## The change in volume per atom and distance to the site's neighbours of point defects in crystals that contain tin

What follows is a table of 15 point defects in crystals that contain tin, each given with its change in volume per atom and distance to the site's neighbours. None of these figures was measured: they come from calculations with GFN1-xTB, carried out in tblite 0.8.0.

| crystal | crystal structure | defect | change in volume (%) | mean distance to neighbours (Å) |
|---|---|---|---|---|
| Si4Sn | I-4m2 | 6.25% Co | −4.755 | 2.324 |
| Si3Sn5 | P-43m | B-doped, cell of 32 atoms | −3.532 | 2.270 |
| Si5Ge6Sn | Pmm2 | B-doped, cell of 24 atoms | −3.434 | 2.217 |
| SiGeSn2 | P3m1 | 25% In | −3.060 | 2.764 |
| SiGe2Sn | P3m1 | Al-doped, cell of 32 atoms | −1.204 | 2.472 |
| SiGe6Sn5 | P3m1 | 16.7% As | −1.200 | 2.479 |
| Sn | diamond | As-doped, cell of 32 atoms | −0.999 | 2.680 |
| Si5Sn | I-4m2 | Sb-doped, cell of 30 atoms | −0.676 | 2.615 |
| Si4Ge3Sn | R3m | Ga-doped, cell of 32 atoms | −0.466 | 2.465 |
| Si5SnC6 | P3m1 | N-doped, cell of 48 atoms | −0.384 | 1.974 |
| Si2Ge3Sn | I-4m2 | P-doped, +1% biaxial strain in the (001) plane, cell of 30 atoms | −0.353 | 2.475 |
| Si5Ge2Sn5 | Pmm2 | As-doped, cell of 24 atoms | 0.144 | 2.558 |
| GeSn | I-4m2 | 12.5% As, +1.5% biaxial strain in the (001) plane | 0.347 | 2.685 |
| Ge3Sn2 | Cm | 8.33% Sb | 1.612 | 2.809 |
| Si7SnC8 | R3m | 14.3% Ga | 2.389 | 2.042 |

The largest change in volume per atom in the table belongs to Si7SnC8 with 14.3% Ga (2.389 %), the smallest to Si4Sn with 6.25% Co (−4.755 %). Knowing the change in volume per atom of one of these crystals says little about its distance to the site's neighbours. For the 12 members of the table that contain silicon, the mean change in volume per atom comes to −1.378 %. The other crystals reach a mean of 0.320 %.